This table holds calculated lattice parameter c and density for 6 crystals of space group I2_12_12_1. I ran the calculations in CP2K 2026.2 at the rev-vdW-DF2 level. No calculation was needed for the mean atomic mass, since the formula fixes it.

\begin{tabular}{lrrr}
\hline
crystal & mean atomic mass (u) & c (Å) & density (g/cm³) \\
\hline
LiInSeS & 58 & 11.584 & 3.91 \\
LiGaSeS & 47 & 10.705 & 3.55 \\
InAuTeS & 118 & 12.426 & 6.76 \\
InCuTeS & 85 & 11.947 & 5.35 \\
LaZrNO2 & 55 & 8.187 & 6.44 \\
InAgTeS & 96 & 12.200 & 5.40 \\
\hline
\end{tabular}

I find that a higher mean atomic mass usually goes with a larger lattice parameter c here. The tendency does not hold for LaZrNO2 and LiGaSeS. The mean atomic mass of LaZrNO2 is higher (55 u against 47 u), but its lattice parameter c (8.187 Å) is smaller than that of LiGaSeS (10.705 Å). For InCuTeS 11.947 Å, InAgTeS 12.200 Å, InAuTeS 12.426 Å, I find the lattice parameter c rising with each step down the group.